### Calculated Fermi velocity and density of states near the Fermi level of crystals of space group P4mm

We calculated the Fermi velocity and density of states near the Fermi level of 11 crystals of space group P4mm with PBE in CP2K. The table collects the results. Mean atomic masses are taken from the formulas, not from the calculations.

| crystal | mean atomic mass (u) | mean Fermi velocity (×10⁵ m/s) | DOS within 0.2 eV of the Fermi level (states/eV per atom) |
|---|---|---|---|
| NiPdSiGe | 66.46 | 6.13 | 0.31 |
| ZrInNiAu | 115.43 | 5.51 | 0.43 |
| AlCoRuSn | 76.42 | 4.88 | 0.33 |
| Al2CoCu | 44.11 | 4.87 | 0.40 |
| TaAlCoRh | 92.44 | 4.06 | 0.67 |
| AlCoCu2 | 53.25 | 4.02 | 0.48 |
| NbAlCoNi | 59.38 | 3.33 | 0.65 |
| TiTaCuRu | 98.36 | 2.85 | 0.56 |
| TiCoAuMo | 99.93 | 2.67 | 1.02 |
| FeCoSiGe | 53.87 | 2.51 | 0.71 |
| TiCoCuPt | 91.36 | 2.12 | 0.52 |

A higher density of states near the Fermi level mostly goes with a lower Fermi velocity. Against this tendency, TaAlCoRh has a higher density of states near the Fermi level than TiCoCuPt (0.67 states/eV per atom and 0.52 states/eV per atom) and still a higher Fermi velocity (4.06 ×10⁵ m/s and 2.12 ×10⁵ m/s). Of all entries, TiCoAuMo has the highest density of states near the Fermi level and NiPdSiGe the lowest density of states near the Fermi level, with 1.02 states/eV per atom and 0.31 states/eV per atom. Averaged over the 3 crystals that contain titanium, the density of states near the Fermi level is 0.70 states/eV per atom. The remaining crystals average 0.50 states/eV per atom.